What follows is a table of defect formation energy and density of states near the Fermi level for 14 molybdenum vacancies in crystals that contain nitrogen, computed with PBE in Quantum ESPRESSO.

```
crystal   crystal structure                                                                              defect  defect formation energy (eV)  DOS within 0.4 eV of the Fermi level (states/eV per atom)
WMoN2                 P-6m2                Mo vacancy, +1% biaxial strain in the (0001) plane, cell of 35 atoms                         -2.02                                                       0.47
W4MoN5                P-6m2                                                        Mo vacancy, cell of 39 atoms                         -1.42                                                       0.48
TaMoN2                 Pmm2                                                        Mo vacancy, cell of 31 atoms                         -0.47                                                       0.27
MoN                P6_3/mmc  Mo vacancy (site 2 of 2), −1% biaxial strain in the (0001) plane, cell of 31 atoms                         -0.14                                                       0.41
WMo3N4                P-3m1                                          Mo vacancy (site 1 of 2), cell of 31 atoms                          0.71                                                       0.39
WMo7N8                   Cm                                          Mo vacancy (site 4 of 5), cell of 31 atoms                          0.80                                                       0.43
TaMo7N8                P3m1                                          Mo vacancy (site 3 of 3), cell of 31 atoms                          0.89                                                       0.45
W3MoN4                 P3m1                                                        Mo vacancy, cell of 31 atoms                          1.43                                                       0.58
Ta2WMoN4              P-6m2                                                        Mo vacancy, cell of 31 atoms                          1.72                                                       0.37
Nb3Mo5N8               Pmm2                                          Mo vacancy (site 4 of 4), cell of 31 atoms                          2.00                                                       0.39
HfMoN2                P-6m2                                                        Mo vacancy, cell of 35 atoms                          2.09                                                       0.35
Mo2N               P6_3/mmc                                                        Mo vacancy, cell of 23 atoms                          2.38                                                       0.68
NbMoCN                 P3m1                                                        Mo vacancy, cell of 35 atoms                          2.77                                                       0.42
MoSiN2                 P3m1                                                        Mo vacancy, cell of 35 atoms                          3.69                                                       0.23
```

Knowing the density of states near the Fermi level of a crystal here tells you little about its defect formation energy. The Mo vacancy in MoSiN2 has the highest defect formation energy in the table, at 3.69 eV. The lowest defect formation energy belongs to the Mo vacancy in WMoN2, at -2.02 eV. These are neutral defects, with energies given for exchange of atoms with the pure elements.